## Calculated band gap, electron affinity, surface energy and ionisation energy of films with (110) faces

Calculations with PBEsol in Quantum ESPRESSO yield the band gap, electron affinity, surface energy and ionisation energy of the 9 films with (110) faces in the table.

\begin{tabular}{lrrrrrr}
\hline
crystal & crystal structure & film & band gap (eV) & electron affinity (eV) & surface energy (J/m²) & ionisation energy (eV) \\
\hline
BaO(110) & rock salt & 7.8 Å & 1.727 & 1.06 & 0.67 & 2.79 \\
InAs(110) & zinc blende & 12.9 Å & 0.548 & 4.31 & 0.55 & 4.85 \\
CsI(110) & CsCl type & 15.9 Å & 3.471 & 1.50 & 0.13 & 4.97 \\
GaCuSe2(110) & I-42d & 7.9 Å & 1.124 & 4.02 & 0.43 & 5.15 \\
CdTe(110) & zinc blende & 9.2 Å & 1.438 & 3.82 & 0.26 & 5.26 \\
BeTe(110) & zinc blende & 9.9 Å & 1.422 & 3.85 & 0.53 & 5.28 \\
BP(110) & zinc blende & 20.8 Å & 0.256 & 5.21 & 2.23 & 5.47 \\
In2Se3(110) & Imm2 & 11.6 Å & 1.165 & 4.72 & 0.37 & 5.89 \\
CdS(110) & zinc blende & 10.4 Å & 1.512 & 4.43 & 0.43 & 5.94 \\
\hline
\end{tabular}

The ionisation energy of CdS(110), 5.94 eV, is the highest in the table, and that of BaO(110), 2.79 eV, is the lowest. Crystals with a larger electron affinity tend to have a higher ionisation energy as well. An exception is InAs(110): its electron affinity is larger than that of CdTe(110) (4.31 eV against 3.82 eV), yet its ionisation energy is lower (4.85 eV against 5.26 eV).